This table covers 9 crystals of space group P4/mmm that contain nitrogen. For each of them it gives the Fermi velocity and lattice parameter a. The values come from PBE calculations run in SIESTA.

| crystal | mean Fermi velocity (×10⁵ m/s) | a (Å) |
|---|---|---|
| FeNiN | 2.7 | 2.800 |
| ZrCrN2 | 5.5 | 3.154 |
| ZrGeN2 | 6.7 | 3.257 |
| TaVCN | 5.1 | 3.034 |
| TiNbN2 | 7.7 | 3.083 |
| TiNbCN | 7.4 | 3.096 |
| TaCrN2 | 6.0 | 3.071 |
| ZrNbCN | 7.8 | 3.242 |
| HfNbCN | 8.1 | 3.220 |

Where the lattice parameter a is larger, the Fermi velocity is mostly higher too. Compare ZrCrN2 with TiNbN2. ZrCrN2 has the larger lattice parameter a of the two, 3.154 Å against 3.083 Å. Its Fermi velocity is still lower, 5.5 ×10⁵ m/s against 7.7 ×10⁵ m/s. This pair is an exception. The series TiNbCN 3.096 Å, ZrNbCN 3.242 Å, HfNbCN 3.220 Å follows one group of the periodic table downward. The lattice parameter a shows no steady trend along it.